# Results of a calculation of change in volume per atom and distance to the site's neighbours for point defects in crystals that contain copper

We calculated the change in volume per atom and distance to the site's neighbours of 20 point defects in crystals that contain copper with r2SCAN as implemented in the unnamed plane-wave code, and the table that follows reports the values obtained.

| crystal | crystal structure | defect | change in volume (%) | mean distance to neighbours (Å) |
|---|---|---|---|---|
| CuPd2Sn | Pmmm | 6.25% Au | 0.689 | 2.85 |
| CdCu2GeTe4 | I-42m | In-doped, cell of 40 atoms | 0.910 | 2.84 |
| ZnCu2GeTe4 | I-42m | In-doped, cell of 32 atoms | 2.260 | 2.83 |
| Cu5AgSn2 | Pmm2 | 12.5% Cd | −0.543 | 2.81 |
| AlCu | C2/m | Hg-doped, cell of 30 atoms | 1.479 | 2.79 |
| Na2LiCuSe2 | P-6m2 | Br-doped, cell of 54 atoms | 2.278 | 2.77 |
| InCuSe2 | P-4m2 | Sn-doped, cell of 32 atoms | 0.930 | 2.73 |
| CuInS2 | I-42d | Na-doped, cell of 40 atoms | 0.362 | 2.63 |
| Al2Cu | I4/mcm | 12.5% V | 1.547 | 2.57 |
| Cu2ZnSnSe4 | I-4 | As-doped, cell of 40 atoms | −0.432 | 2.54 |
| SrYCuSe3 | Cmcm | Mn-doped, cell of 36 atoms | 0.586 | 2.51 |
| ThCu2 | P6/mmm | 16.7% Co | −0.860 | 2.48 |
| Ba2CuHgS4 | P4/mmm | Se-doped, cell of 32 atoms | 0.693 | 2.43 |
| Cu2GeSe2S | Imm2 | Ga-doped, cell of 30 atoms | −0.479 | 2.39 |
| CaCuAs | P6_3/mmc | Ge-doped, cell of 24 atoms | 0.628 | 2.37 |
| Cu2Se | Cmcm | 25% As | −1.106 | 2.35 |
| CuScO2 | P6_3/mmc | Se-doped, cell of 32 atoms | 1.983 | 2.26 |
| LaCuO3 | R-3c | 12.5% Cd | 3.077 | 2.15 |
| SrCu2O3 | Cmmm | 16.7% F | 2.219 | 2.11 |
| CuPN2 | I-42d | 10% Mo | 2.898 | 1.93 |

Sorting the crystals by change in volume per atom does not bring their distance to the site's neighbours into any recognizable order. The mean distance to the site's neighbours amounts to 2.17 Å among the 3 crystals that contain oxygen and to 2.58 Å among the remaining ones.